Values of Debye temperature, elastic constant C44 and estimated Vickers hardness in crystals that contain arsenic

The table covers 9 crystals that contain arsenic. Their Debye temperature, elastic constant C44 and estimated Vickers hardness were obtained from calculations with RPBE in SIESTA.

| crystal | elastic Debye temperature (K) | C44 (GPa) | estimated Vickers hardness (GPa) |
|---|---|---|---|
| GaAs (zinc blende) | 327.4 | 51.0 | 6 |
| GaAs (Pa-3) | 313.8 | 39.2 | 6 |
| In4AsN3 (P-43m) | 300.4 | 47.2 | 5 |
| Al3SbAs2 (P3m1) | 345.0 | 31.8 | 5 |
| Al2SbAs (P-4m2) | 325.1 | 41.4 | 5 |
| In4AsP3 (P-43m) | 274.0 | 37.8 | 4 |
| In2AsP (P3m1) | 253.3 | 22.2 | 4 |
| InAs (Pa-3) | 224.7 | 23.6 | 4 |
| In4Sb3As (P-43m) | 193.7 | 24.4 | 3 |

A higher estimated Vickers hardness mostly goes with a higher elastic constant C44. GaAs (Pa-3) has a higher estimated Vickers hardness than In4AsN3, 6 GPa against 5 GPa, but a lower elastic constant C44, 39.2 GPa against 47.2 GPa. This runs against the trend. In2AsP versus In4Sb3As is a further counterexample: the estimated Vickers hardness is higher for In2AsP (4 GPa against 3 GPa), whereas the elastic constant C44 is lower for In2AsP (22.2 GPa against 24.4 GPa).